Using GPAW and PBEsol, we calculated the maximum shift of a host atom and density of states near the Fermi level for 12 point defects in crystals that contain germanium, and the table shows the results.

| crystal | crystal structure | defect | max. shift of a host atom (Å) | DOS within 0.4 eV of the Fermi level (states/eV per atom) |
|---|---|---|---|---|
| Ge7C | P-43m | Ge vacancy (next to 1 C), cell of 31 atoms | 0.433 | 0.3 |
| Si3Ge2Sn | P3m1 | Si vacancy (next to 3 Si and 1 Sn), cell of 23 atoms | 2.015 | 0.3 |
| SiGe | Iba2 | Ge interstitial, cell of 33 atoms | 0.912 | 0.3 |
| SiGe2Sn | P3m1 | Ge vacancy (next to 1 Si and 3 Sn), cell of 31 atoms | 0.536 | 0.2 |
| Si4Ge3C | Amm2 | F interstitial, cell of 33 atoms | 0.965 | 0.2 |
| Si4GeC3 | Amm2 | Cu interstitial, cell of 33 atoms | 0.914 | 0.2 |
| Si2Ge5C | P3m1 | C-on-Si antisite (site 1 of 2), cell of 32 atoms | 0.302 | 0.1 |
| Ge3Pb | P-4m2 | Ge-on-Pb antisite, cell of 32 atoms | 0.184 | 0.1 |
| SiGe2C | P-4m2 | Ge-on-Si antisite, cell of 32 atoms | 0.031 | 0.1 |
| Si2Ge3Sn | P3m1 | Si-on-Ge antisite (next to 1 Si and 3 Sn), cell of 24 atoms | 0.038 | 0.1 |
| SiGeSn | P3m1 | Sn-on-Si antisite (next to 4 Sn), cell of 24 atoms | 0.199 | 0.1 |
| Si5Ge5Sn4 | Cm | Sn-on-Ge antisite (site 3 of 5), cell of 28 atoms | 0.157 | 0.1 |

No crystal in the table exceeds the maximum shift of a host atom of the Si vacancy in Si3Ge2Sn, at 2.015 Å, and none falls below that of the Ge-on-Si antisite in SiGe2C, at 0.031 Å. There is a clear tendency here for a larger maximum shift of a host atom to come with a higher density of states near the Fermi level. Compare the F interstitial in Si4Ge3C with the Ge vacancy in Ge7C. The F interstitial in Si4Ge3C has a larger maximum shift of a host atom, 0.965 Å against 0.433 Å, and still its density of states near the Fermi level, at 0.2 states/eV per atom, is lower than that of the Ge vacancy in Ge7C, at 0.3 states/eV per atom. Although the maximum shift of a host atom of the Ge interstitial in SiGe (0.912 Å) is close to that of the Cu interstitial in Si4GeC3 (0.914 Å), the two differ clearly in density of states near the Fermi level: 0.3 states/eV per atom for the Ge interstitial in SiGe, 0.2 states/eV per atom for the Cu interstitial in Si4GeC3.